In the following table, 13 crystals of three elements are compared by their volume per atom and maximum atomic spin moment. These values come from calculations with PBE in SIESTA 5.4.2.

```
crystal           volume per atom (Å³)  max. spin moment of an atom (μB)
HfVNi6 (P-6m2)                  12.039                              0.56
AlCoAg (R3m)                    14.655                              1.21
NbV3O8 (Cmmm)                   10.540                              1.32
YCoNi4 (Cmmm)                   13.679                              1.49
Zn2CoMo (P4/mmm)                13.743                              1.58
NbVO4 (Pc)                      11.225                              1.69
HfMoS4 (P-4m2)                  19.018                              1.70
CrFeNi2 (P4mm)                  11.080                              2.32
NbCrN2 (P4/mmm)                 10.094                              2.71
NaFeF3 (Cmcm)                   12.200                              3.66
MgFeF4 (Cmmm)                   12.153                              3.69
FeAsO3 (R3m)                    13.755                              4.04
TiMnO3 (R-3)                    11.024                              4.45
```

In this table, there is no clear relation between the maximum atomic spin moment and the volume per atom. The volume per atom of NbVO4 is 11.225 Å³ and that of HfMoS4 is 19.018 Å³, a clear difference, even though their maximum atomic spin moment is nearly the same (1.69 μB and 1.70 μB).

Volumes calculated with PBE tend to be slightly larger than measured, which makes the densities slightly too low.